# Properties of crystals that contain oxygen: effective electron mass, band gap, formation energy and mean nearest-neighbour distance

This table contains effective electron mass, band gap, formation energy and mean nearest-neighbour distance of 7 crystals that contain oxygen, computed at the revTPSS level with VASP 6.6.1.

| crystal | structure | electron mass (mₑ) | band gap (eV) | formation energy (eV/atom) | mean nearest-neighbour distance (Å) |
|---|---|---|---|---|---|
| TiGe2O6 | C2/c | 1.680 | 3.367 | -2.10 | 1.767 |
| Ca2Ta2O7 | Fd-3m | 0.710 | 2.355 | -3.01 | 2.063 |
| Rb2CdSe2O6 | R-3m | 0.645 | 3.965 | -1.26 | 2.014 |
| LiBiO3 | R-3c | 0.490 | 0.719 | -1.20 | 1.954 |
| LuYO3 | P3m1 | 0.444 | 4.324 | -3.62 | 2.238 |
| Yb4S3O | Pm-3m | 0.349 | 2.074 | -2.42 | 2.725 |
| Mg2ZrTiO6 | P4/mmm | 0.268 | 0.637 | -2.50 | 2.088 |

The largest mean nearest-neighbour distance in the table is found for Yb4S3O (2.725 Å), the smallest for TiGe2O6 (1.767 Å). In general, the mean nearest-neighbour distance is smaller where the effective electron mass is larger. Not all crystals follow this pattern. For Ca2Ta2O7, the effective electron mass is 0.710 mₑ and thus larger than the 0.490 mₑ of LiBiO3, while the mean nearest-neighbour distance of Ca2Ta2O7 (2.063 Å) is larger than that of LiBiO3 (1.954 Å).